Calculations with PBEsol in VASP give the effective hole mass and mean nearest-neighbour distance shown here. The set holds 14 crystals that contain zirconium.

```
crystal,hole mass (mₑ),mean nearest-neighbour distance (Å)
ZrGeO4 (P-42_1m),1.94,1.936
ZrSi2GeO8 (Cmm2),1.70,1.822
ZrGeSn2O8 (Pm),1.58,1.996
Ba2SrZr2Nb2O12 (R-3m),1.33,2.146
CaZrHfPbO6 (I-4),1.23,2.161
Ba3ZrTi2O9 (P-3m1),1.13,2.162
MgZr2PbS6 (Pmm2),0.92,2.437
ZrO2 (fluorite),0.70,2.194
ZrTiPb2O6 (I4/m),0.66,2.111
ZrTiPb2S6 (Amm2),0.60,2.416
ZrPdGe (half-Heusler),0.52,2.638
Zr4NiPt3Ge4 (R3m),0.50,2.592
Ba2ZrHfN4 (P4mm),0.45,2.223
ZrHfSn2S8 (C2/m),0.35,2.542
```

The largest mean nearest-neighbour distance belongs to ZrPdGe (2.638 Å). The smallest mean nearest-neighbour distance belongs to ZrSi2GeO8 (1.822 Å). Crystals with a larger effective hole mass mostly have a smaller mean nearest-neighbour distance. The trend is not strict. Take Ba3ZrTi2O9 and ZrTiPb2O6. Ba3ZrTi2O9 has the larger effective hole mass, 1.13 mₑ against 0.66 mₑ. But its mean nearest-neighbour distance is larger, 2.162 Å against 2.111 Å.